### Calculated mean nearest-neighbour distance and work function of films with (100) faces

The following data cover 19 films with (100) faces. For each crystal they give the mean nearest-neighbour distance and work function, calculated with PBEsol in GPAW.

| crystal | crystal structure | film | mean nearest-neighbour distance (Å) | work function (eV) |
|---|---|---|---|---|
| Ti2CO2(100) | I-4m2 | 6.5 Å | 1.8261 | 3.7 |
| CoB(100) | Pnma | 5.1 Å | 1.9017 | 4.4 |
| TaNbN2(100) | Imm2 | 4.4 Å | 2.0935 | 4.0 |
| Ni2SiGe(100) | Pmn2_1 | 10.1 Å | 2.2803 | 4.8 |
| TiNiGe(100) | Pnma | 6.2 Å | 2.3491 | 3.0 |
| Bi2SO2(100) | I4/mmm | 5.7 Å | 2.3604 | 4.3 |
| FeCo4(100) | C2/m | 3.6 Å | 2.3634 | 4.8 |
| CoIrGe2(100) | P2_1 | 4.7 Å | 2.3935 | 4.6 |
| Al2CuPt(100) | P2_1 | 4.7 Å | 2.4604 | 4.6 |
| Al2Cu(100) | C2/m | 4.0 Å | 2.5188 | 4.4 |
| ScVAlAs(100) | Pmn2_1 | 3.7 Å | 2.5367 | 4.1 |
| AlCu3(100) | Pmmn | 6.3 Å | 2.5561 | 4.8 |
| WSiGe(100) | I4mm | 8.1 Å | 2.5786 | 4.9 |
| V2Al5(100) | P4/mbm | 4.5 Å | 2.5878 | 4.2 |
| TiGa3(100) | I4/mmm | 3.7 Å | 2.6017 | 4.1 |
| TeSe(100) | C2 | 11.1 Å | 2.6997 | 5.2 |
| Hf2Al3(100) | Fdd2 | 7.1 Å | 2.7183 | 4.0 |
| GaSb(100) | I-4m2 | 10.9 Å | 2.8332 | 4.4 |
| GaIn4Te5(100) | C2/m | 6.2 Å | 2.8894 | 4.2 |

No systematic trend links the mean nearest-neighbour distance to the work function in this set. TiNiGe(100) and Bi2SO2(100) have nearly the same mean nearest-neighbour distance, 2.3491 Å and 2.3604 Å. Their work functions differ clearly, at 3.0 eV and 4.3 eV.